Listed: elastic constant C33, elastic constant C12 and mean nearest-neighbour distance of 12 crystals of three elements. All values were calculated with PET-OMat-S in UPET 0.3.1.

```
crystal	C33 (GPa)	C12 (GPa)	mean nearest-neighbour distance (Å)
CoNi2Pt (R3m)	359	147	2.51
In5As2P3 (I-4m2)	79	22	2.61
Na2LiSn (P6_3/mmc)	34	20	3.11
Ti2Ru3W (P4/mmm)	356	138	2.65
Nb2W2Mo3 (R3m)	356	186	2.72
LaPbBi2 (P4/mmm)	71	44	3.51
TiTaAl2 (P4/mmm)	167	42	2.83
PdPtF6 (R-3)	70	12	2.00
Sc3HfCu8 (R3m)	169	82	2.64
PdPtGe (P-62m)	172	163	2.53
NbCo2Mo (P4mm)	283	232	2.53
BaZrGa6 (P4/mmm)	84	47	2.99
```

As a rule, the elastic constant C12 rises with the elastic constant C33 in this table. Against the tendency, the elastic constant C12 of CoNi2Pt is lower than that of NbCo2Mo (147 GPa against 232 GPa), although CoNi2Pt has the higher elastic constant C33 (359 GPa against 283 GPa). Of all entries, the elastic constant C12 is highest for NbCo2Mo, at 232 GPa, and lowest for PdPtF6, at 12 GPa.